Below are the density, formation energy and mean nearest-neighbour distance of 11 crystals that contain palladium. They were calculated with VASP, using r2SCAN. The mean atomic mass followed from the formula and was not part of the calculated results.

\begin{tabular}{lrrrrr}
\hline
crystal & structure & density (g/cm³) & formation energy (eV/atom) & mean atomic mass (u) & mean nearest-neighbour distance (Å) \\
\hline
Pd7W & Fm-3m & 12.91 & 0.008 & 116.1 & 2.76 \\
FeNiPdPt & P2/m & 12.77 & -0.122 & 104.0 & 2.62 \\
In2Pd3Bi2 & C2/m & 10.38 & -0.364 & 138.1 & 2.79 \\
Fe3Ni7PdPt & Pmmm & 10.35 & -0.120 & 73.3 & 2.49 \\
Pd6Pt2SiGe7 & Cm & 10.12 & -0.463 & 97.8 & 2.48 \\
AuPdSn4Bi4 & P222\_1 & 9.92 & -0.013 & 161.4 & 2.86 \\
Pd3PtSi2Ge2 & Cmc2\_1 & 9.56 & -0.499 & 89.5 & 2.46 \\
Fe2CoNi4Pd & P4/mmm & 9.24 & -0.097 & 64.0 & 2.50 \\
TiPdGe & half-Heusler & 7.26 & -0.682 & 75.6 & 2.56 \\
Cs2Pd2PtS4 & Fmmm & 5.45 & -0.912 & 89.1 & 2.66 \\
KPdF3 & cubic perovskite & 4.42 & -2.071 & 40.5 & 2.29 \\
\hline
\end{tabular}

As a tendency, the mean atomic mass was higher for crystals with a larger mean nearest-neighbour distance. Against this tendency, the mean atomic mass of Fe2CoNi4Pd (64.0 u) was lower than that of Pd3PtSi2Ge2 (89.5 u), even though its mean nearest-neighbour distance was larger (2.50 Å against 2.46 Å).